The values in the table were not taken from experiment but calculated with revPBE+D3(BJ) in GPAW 26.7.0: they gave the band gaps of 10 crystals that contain bromine. The calculations started from structures that had been relaxed with PBE. We obtained the mean atomic mass from the formula of each crystal, not from the calculations.

```
crystal   structure  band gap (eV)  mean atomic mass (u)
KLiBr3         R-3c          0.000                    57
KNaBr3         R-3c          0.000                    60
KGaBr3          R3c          0.000                    70
CaCdAsBr       Pmm2          1.183                    77
KAgBr3          R3c          0.000                    77
CsMgBr3    P6_3/mmc          4.191                    79
CsCaBr3    P6_3/mmc          4.323                    83
CsCu2Br3       Cmcm          1.841                    83
KHgBr3          R3c          0.536                    96
CsCdBr3    P6_3/mmc          3.056                    97
```

The table showed a tendency for the mean atomic mass to be higher in crystals whose band gap was larger. This did not hold for CsMgBr3 and KHgBr3. Although the band gap was larger for CsMgBr3 (4.191 eV) than for KHgBr3 (0.536 eV), the mean atomic mass of CsMgBr3 (79 u) was lower than that of KHgBr3 (96 u). The 4 crystals that contain caesium had a mean band gap of 3.353 eV, against 0.287 eV for the rest.

Band gaps calculated with revPBE+D3(BJ) are usually smaller than measured ones.